The maximum shift of a host atom, outward shift of the neighbours and defect formation energy of nitrogen vacancies, as calculated

The table below gives the maximum shift of a host atom, outward shift of the neighbours and defect formation energy of 13 nitrogen vacancies, as calculated with PBEsol in VASP.

| crystal | crystal structure | defect | max. shift of a host atom (Å) | mean outward shift of neighbours (Å) | defect formation energy (eV) |
|---|---|---|---|---|---|
| GaIn3AsN3 | P3m1 | N vacancy (next to 4 In), cell of 31 atoms | 0.911 | -0.2 | 0.37 |
| TaN | WC type | N vacancy, −1% biaxial strain in the (0001) plane, cell of 35 atoms | 0.012 | 0.0 | 2.46 |
| HfTaCN | R3m | N vacancy, cell of 27 atoms | 0.053 | 0.0 | 2.59 |
| AlIn2N3 | P3m1 | N vacancy (next to 3 Al and 1 In), cell of 23 atoms | 0.307 | 0.0 | 3.44 |
| Zr3HfN4 | C2/m | N vacancy (next to 1 Hf and 5 Zr), cell of 31 atoms | 0.078 | 0.1 | 3.52 |
| HfSi2N4 | R3m | N vacancy (next to 3 Si), cell of 27 atoms | 0.187 | 0.1 | 4.14 |
| YScN2 | P4/mmm | N vacancy (next to 2 Sc and 4 Y), cell of 31 atoms | 0.134 | 0.1 | 3.38 |
| Al3InPN3 | Cm | N vacancy (site 2 of 3), cell of 23 atoms | 1.331 | 0.1 | 2.88 |
| Ti2CN | R-3m | N vacancy, cell of 27 atoms | 0.084 | 0.1 | 2.69 |
| LiMgN | Pnma | N vacancy, cell of 23 atoms | 0.170 | 0.1 | 4.32 |
| ZrTiCN | P4/mmm | N vacancy, cell of 31 atoms | 0.171 | 0.1 | 2.62 |
| AlB5N6 | R3 | N vacancy (site 1 of 4), cell of 47 atoms | 0.163 | 0.1 | 7.11 |
| Si3Sn3N8 | C2 | N vacancy (site 3 of 4), cell of 27 atoms | 0.398 | 0.2 | 3.04 |

No clear tendency is found when the outward shift of the neighbours is compared with the maximum shift of a host atom in this set. The maximum shift of a host atom ranges from 0.012 Å for the N vacancy in TaN to 1.331 Å for the N vacancy in Al3InPN3.

Neutral defects were assumed throughout, with energies referred to exchange of atoms with the pure elements.